## Minimum direct gap and mean nearest-neighbour distance across crystals of four elements

Using VASP with r2SCAN, we computed the minimum direct gap and mean nearest-neighbour distance of 17 crystals of four elements. The table summarizes the results.

| crystal | structure | minimum direct gap (eV) | mean nearest-neighbour distance (Å) |
|---|---|---|---|
| LaYAl2O6 | P2_1/c | 4.00 | 1.85 |
| LaLuSc2O6 | I-42m | 3.88 | 2.13 |
| Sc3Zn2AlO8 | R-3m | 3.87 | 1.99 |
| Y2ScAlO6 | P4/mmm | 2.91 | 2.03 |
| Sr2TaBiO6 | R-3 | 2.79 | 2.13 |
| MgZnCdS3 | P3m1 | 2.26 | 2.41 |
| MgPbTeSe | P3m1 | 2.08 | 2.72 |
| AlInCu2O4 | P-3m1 | 1.81 | 1.90 |
| Hf4NiPt3Ge4 | R3m | 1.51 | 2.59 |
| B5Sb2AsP2 | R3m | 1.50 | 2.04 |
| CaMgBiF | P4/nmm | 1.24 | 2.67 |
| Al5SbAs2P2 | R3m | 1.18 | 2.43 |
| CaHgSO | P6_3mc | 1.17 | 2.32 |
| Al2Ga2InSb5 | Cm | 0.83 | 2.68 |
| Al3InSb3As | Cm | 0.72 | 2.60 |
| ZrPtSn2Se8 | C2/m | 0.45 | 2.60 |
| ZnHg2PbSe4 | R3m | 0.41 | 2.64 |

On the whole, entries whose minimum direct gap is larger show a smaller mean nearest-neighbour distance. MgPbTeSe runs against this trend: its minimum direct gap is larger than that of CaHgSO (2.08 eV against 1.17 eV), yet its mean nearest-neighbour distance, at 2.72 Å, is larger than the 2.32 Å of CaHgSO. Averaged over the 3 entries that contain scandium, the minimum direct gap is 3.55 eV. For the rest it is 1.57 eV.